We calculated the net spin moment per atom outside the frozen 4f shells and volume per atom of 7 crystals that contain holmium with PBE, using VASP, and collect the results here. The mean atomic mass is not a result of the calculations. It follows directly from the formula. PBE usually gives volumes slightly larger than measured, and so densities slightly too low.

\begin{tabular}{lrrrr}
\hline
crystal & structure & net moment per atom, without frozen 4f (μB) & volume per atom (Å³) & mean atomic mass (u) \\
\hline
Ho8Tm4Ni5Sb & Immm & 0.00 & 23.9 & 133.9 \\
Ho3Mn4Sn4 & Immm & 1.19 & 21.9 & 108.1 \\
Ho3Co3As5 & C2/m & 0.06 & 18.5 & 95.1 \\
HoAl4Ga4Fe4 & I4/mmm & 0.44 & 14.6 & 59.6 \\
HoV4Si8 & I4/mmm & 0.00 & 14.3 & 45.6 \\
HoFe2Ni2Si2 & Pnnm & 0.00 & 13.5 & 64.3 \\
HoFe10Mo2 & Immm & 1.40 & 13.2 & 70.4 \\
\hline
\end{tabular}

Across the table, the volume per atom does not follow the net spin moment per atom outside the frozen 4f shells in any obvious way.